The degree of spin polarisation near the Fermi level, maximum atomic spin moment and density of states near the Fermi level given here for 8 crystals that contain cobalt come from LDA calculations in ABINIT. The crystal structures were relaxed beforehand with PBEsol.

| crystal | structure | degree of spin polarisation (%) | max. spin moment of an atom (μB) | DOS within 0.2 eV of the Fermi level (states/eV per atom) |
|---|---|---|---|---|
| Mn2CoSb | F-43m | 95.0 | 2.773 | 0.816 |
| CoCu2Pt | Pmmm | 70.3 | 1.636 | 1.221 |
| MnCo2Si | Heusler | 66.5 | 2.800 | 0.359 |
| CoNiCu2 | Pmmm | 65.8 | 1.532 | 1.256 |
| Co2NiPt | P4/mmm | 59.1 | 1.718 | 1.124 |
| CoNiSi | half-Heusler | 55.6 | 0.813 | 1.477 |
| Co2NiSi | Heusler | 55.4 | 0.533 | 1.414 |
| FeCoPt | Imm2 | 50.7 | 2.649 | 1.221 |

A larger maximum atomic spin moment tends to go with a lower density of states near the Fermi level. Against this, CoNiSi has a larger maximum atomic spin moment than Co2NiSi (0.813 μB against 0.533 μB) but a higher density of states near the Fermi level (1.477 states/eV per atom against 1.414 states/eV per atom).

Crystals that contain nickel (4 in the table) average 1.318 states/eV per atom in density of states near the Fermi level, the remaining ones 0.904 states/eV per atom. Mn2CoSb and MnCo2Si have nearly the same maximum atomic spin moment (2.773 μB and 2.800 μB) but clearly different density of states near the Fermi level (0.816 states/eV per atom and 0.359 states/eV per atom). The highest density of states near the Fermi level belongs to CoNiSi (1.477 states/eV per atom), the lowest density of states near the Fermi level to MnCo2Si (0.359 states/eV per atom).